**A comparison of maximum gap near the Fermi level and defect formation energy in point defects in crystals that contain oxygen**

This section looks at 12 point defects in crystals that contain oxygen. For each of them, the maximum gap near the Fermi level and defect formation energy were calculated with PBEsol, using VASP 6.6.1.

| crystal | crystal structure | defect | max. gap near the Fermi level (eV) | defect formation energy (eV) |
|---|---|---|---|---|
| TiSi2O6 | C222 | Si-on-Ti antisite, cell of 36 atoms | 4.1 | 0.72 |
| Zr3HfO8 | I-42m | O interstitial, cell of 25 atoms | 3.9 | 1.86 |
| Si3GeO8 | C2/m | O vacancy (site 3 of 3), cell of 35 atoms | 3.9 | 5.40 |
| AlGaO3 | R3c | O vacancy, cell of 39 atoms | 2.9 | 5.51 |
| BaSrMgTeO6 | F-43m | Mg vacancy, cell of 39 atoms | 2.7 | 8.37 |
| LiTi2InO6 | R3 | Ti vacancy (site 1 of 2), cell of 39 atoms | 2.6 | 15.05 |
| BaInBO3F2 | P-62c | B vacancy, cell of 47 atoms | 2.6 | 10.62 |
| BaSrTi2O6 | Pmm2 | Ti vacancy, cell of 29 atoms | 1.7 | 14.91 |
| CdGeH2O4 | Pm | H vacancy (site 2 of 2), cell of 31 atoms | 1.4 | 2.68 |
| InGaZnO4 | R3m | Ga-on-Zn antisite, cell of 28 atoms | 1.2 | -0.32 |
| Ca4Sb2O | I4/mmm | Li interstitial, cell of 36 atoms | 0.8 | 0.54 |
| NaCrO2 | R-3m | Cr vacancy, cell of 27 atoms | 0.8 | 2.62 |

In this table, there is no clear relation between the defect formation energy and the maximum gap near the Fermi level. Here the defects carry no charge, and the energies assume that atoms are exchanged with the pure elements.